Computed values of substitution energy and maximum gap near the Fermi level for tantalum-doped crystals

The following table gives calculated values for the substitution energy and maximum gap near the Fermi level of 6 tantalum-doped crystals. All values come from r2SCAN+D3(BJ) calculations performed in GPAW.

| crystal | crystal structure | defect | substitution energy (eV) | max. gap near the Fermi level (eV) |
|---|---|---|---|---|
| GeSeS | P3m1 | Ta-doped, cell of 27 atoms | -2.4 | 0.3 |
| MoSeS | P-6m2 | Ta-doped, cell of 24 atoms | -0.9 | 0.7 |
| WMoSeS3 | P3m1 | Ta-doped, cell of 24 atoms | -0.8 | 0.8 |
| WS2 | P6_3/mmc | Ta-doped, cell of 24 atoms | -0.8 | 0.6 |
| WMo3Se2S6 | Cm | Ta-doped, cell of 24 atoms | -0.5 | 0.4 |
| WMoTe2SeS | Cm | Ta-doped, cell of 24 atoms | -0.3 | 0.5 |

The values of the substitution energy and the maximum gap near the Fermi level vary independently of each other in this table, as far as can be seen. At the upper end of the range of maximum gaps near the Fermi level stands Ta-doped WMoSeS3 with 0.8 eV, and at the lower end Ta-doped GeSeS with 0.3 eV.